The density and volume per atom of crystals that contain selenium

Using the unnamed code at the r2SCAN+rVV10 level, we calculated the density and volume per atom of 7 crystals that contain selenium. The table summarizes the results. The mean atomic mass is not a calculated result but follows from the chemical formula.

```
crystal     structure  density (g/cm³)  mean atomic mass (u)  volume per atom (Å³)
Ta2Se          P4/nmm            12.92                146.96                  18.9
WSe2         I4_1/amd             9.59                113.93                  19.7
MgPb2Se3         Cmmm             5.89                112.60                  31.8
CdSe             Cmcm             6.44                 95.69                  24.7
CdSe      zinc blende             5.59                 95.69                  28.4
As2Se        I4_1/amd             5.94                 76.27                  21.3
VSe2        CdI2 type             5.63                 69.63                  20.5
```

Crystals with a higher mean atomic mass tend to have a higher density as well. The trend does not hold for MgPb2Se3 and CdSe (Cmcm). Although the mean atomic mass of MgPb2Se3 is higher (112.60 u versus 95.69 u), its density, 5.89 g/cm³, is lower than that of CdSe (Cmcm), 6.44 g/cm³. The lower density of MgPb2Se3 relative to CdSe (Cmcm) arises from its larger volume per atom, 31.8 Å³ compared with 24.7 Å³. This outweighs its higher mean atomic mass. Although WSe2 and MgPb2Se3 share almost the same mean atomic mass (113.93 u, 112.60 u), their densities differ clearly, at 9.59 g/cm³ and 5.89 g/cm³. Ta2Se has the highest density in the table at 12.92 g/cm³, while CdSe (zinc blende) has the lowest at 5.59 g/cm³.